## Outward shift of the neighbours, maximum shift of a host atom and defect formation energy of point defects in crystals that contain selenium

The outward shift of the neighbours, maximum shift of a host atom and defect formation energy of 6 point defects in crystals that contain selenium, calculated at the SevenNet-0 level with SevenNet, are listed in the table.

```
crystal     crystal structure                                                                        defect  mean outward shift of neighbours (Å)  max. shift of a host atom (Å)  defect formation energy (eV)
Ga8Se5S3                    –                             Ga vacancy (site 1 of 8), sheet, cell of 31 atoms                                −0.308                          1.321                         1.966
Zn3Hg2Se5                 R3m                                    Se vacancy (site 2 of 5), cell of 29 atoms                                −0.441                          0.745                         1.209
Bi2SeO2                I4/mmm                                           Se-on-Bi antisite, cell of 25 atoms                                 0.034                          0.341                         2.695
GaSe                        –                                           Se vacancy, sheet, cell of 63 atoms                                −0.201                          0.239                         0.804
BiSbTe2Se                   –                                    Te-on-Bi antisite, sheet, cell of 20 atoms                                 0.014                          0.165                         0.852
Mg2HgTe2Se              I-4m2  Mg-on-Hg antisite, +2.4% biaxial strain in the (001) plane, cell of 30 atoms                                −0.055                          0.056                        −1.519
```

Crystals with a higher defect formation energy tend to show a larger maximum shift of a host atom as well. This tendency is not followed by the Se-on-Bi antisite in Bi2SeO2 and the Ga vacancy in Ga8Se5S3. Although the defect formation energy of the Se-on-Bi antisite in Bi2SeO2 is higher (2.695 eV against 1.966 eV), its maximum shift of a host atom of 0.341 Å is smaller than the 1.321 Å of the Ga vacancy in Ga8Se5S3.